A table of crystals of space group R3m with their band gaps

This table holds calculated band gaps for 8 crystals of space group R3m. The method was LDA, run in FLEUR. The calculations used structures already relaxed with a different method, HSE06+D3. One column is different: the mean atomic mass is taken from the formula, not from the calculations.

| crystal | mean atomic mass (u) | band gap (eV) |
|---|---|---|
| MoH3F3 | 22 | 2.21 |
| MoS2 | 53 | 0.91 |
| WS2 | 83 | 1.06 |
| InBiS3 | 84 | 1.13 |
| MoSe2 | 85 | 0.89 |
| InSe | 97 | 0.26 |
| InBiSe3 | 112 | 0.74 |
| Bi2Te3 | 160 | 0.24 |

Of all the crystals here, MoH3F3 has the largest band gap: 2.21 eV. At the other end sits Bi2Te3, with 0.24 eV. Here band gap and mean atomic mass mostly move in opposite directions. A larger band gap usually comes with a lower mean atomic mass. Compare InBiS3 and MoS2. InBiS3 has the larger band gap, 1.13 eV against 0.91 eV. But its mean atomic mass, 84 u, is higher than the 53 u of MoS2.